## Point defects in crystals that contain oxygen: maximum gap near the Fermi level and maximum atomic spin moment

The maximum gap near the Fermi level and maximum atomic spin moment of 9 point defects in crystals that contain oxygen were calculated with PBE in SIESTA and are listed below. All structures were first relaxed with LDA.

| crystal | crystal structure | defect | max. gap near the Fermi level (eV) | max. spin moment of an atom (μB) |
|---|---|---|---|---|
| Ca2Pt3O8 | R-3m | Ca vacancy, cell of 25 atoms | 0.92 | 0.00 |
| CaZrO3 | P3m1 | Sc-doped, +2% biaxial strain in the (0001) plane, cell of 30 atoms | 3.50 | 0.10 |
| ScIn3O6 | R3 | Zn-doped, cell of 40 atoms | 2.31 | 0.12 |
| ZrO2 | P4_2/nmc | Bi-doped, cell of 24 atoms | 2.85 | 0.17 |
| MgZnSn2O6 | R3 | Zn vacancy, cell of 39 atoms | 2.32 | 0.24 |
| Ba2CaWO6 | I4/m | Ba vacancy, cell of 29 atoms | 2.89 | 0.29 |
| Mg3Zn5O8 | Amm2 | Zn vacancy (site 3 of 3), cell of 31 atoms | 1.78 | 0.36 |
| NbBO4 | I4_1/amd | W-doped, cell of 36 atoms | 2.35 | 0.55 |
| CrClO | – | 12.5% Se, sheet | 0.30 | 2.76 |

Sorting by maximum gap near the Fermi level gives no clear order in the maximum atomic spin moment. Maximum atomic spin moment: maximum 2.76 μB (CrClO with 12.5% Se), minimum 0.00 μB (the Ca vacancy in Ca2Pt3O8).